Calculations with PBEsol, performed in Elk 10.4.9, provide the densities of states near the Fermi level of 9 crystals that contain ruthenium, which are shown in the table. The crystal structures were relaxed beforehand with a different method, r2SCAN. While the other quantities were calculated, the mean atomic mass is obtained simply from the formula.

| crystal | structure | mean atomic mass (u) | DOS within 0.2 eV of the Fermi level (states/eV per atom) |
|---|---|---|---|
| Al4NiPt2Ru | Cmmm | 82.23 | 0.34 |
| RhRu5 | C2/m | 101.38 | 1.06 |
| PdRu | P4/nmm | 103.75 | 1.04 |
| TaCo3Ru3W | P4mm | 105.60 | 0.90 |
| HfNbRu2Mo4 | P4/mmm | 107.17 | 1.09 |
| TiTaRu2 | Heusler | 107.74 | 0.98 |
| IrRu3 | Pmm2 | 123.86 | 0.83 |
| TaInRu2 | Heusler | 124.48 | 0.16 |
| RuW | Imma | 142.45 | 1.08 |

The density of states near the Fermi level does not follow the mean atomic mass in any evident way here. The values of density of states near the Fermi level span the interval between TaInRu2, at 0.16 states/eV per atom, and HfNbRu2Mo4, at 1.09 states/eV per atom.